# Calculated minimum direct gap and ionisation energy of films with (110) faces

This table contains minimum direct gap and ionisation energy of 12 films with (110) faces. The values come from PBE+D3 calculations run in GPAW. All structures were first relaxed with PBEsol and then used as input.

| crystal | crystal structure | film | minimum direct gap (eV) | ionisation energy (eV) |
|---|---|---|---|---|
| MgCdSe2(110) | I-42d | 4.2 Å | 2.5 | 6.048 |
| LiCl(110) | rock salt | 9.0 Å | 5.1 | 6.297 |
| CdO(110) | zinc blende | 7.2 Å | 0.6 | 5.710 |
| SnC(110) | zinc blende | 5.3 Å, H-capped | 2.5 | 4.694 |
| MgO(110) | rock salt | 17.9 Å | 2.2 | 4.628 |
| ZnSe(110) | – | 12 Å, Se at the surface | 1.8 | 5.640 |
| InCuSe2(110) | I-42d | 8.2 Å | 0.7 | 4.995 |
| CdTe(110) | zinc blende | 9.2 Å | 1.5 | 5.256 |
| AlAs(110) | zinc blende | 10.0 Å | 1.3 | 5.324 |
| InAs(110) | zinc blende | 4.3 Å | 1.6 | 5.061 |
| Ga2AsP(110) | I-42d | 9.8 Å | 1.2 | 5.118 |
| Cd2SeS(110) | P4/mmm | 5.5 Å | 1.7 | 5.342 |

No clear relation between ionisation energy and minimum direct gap is seen in this table.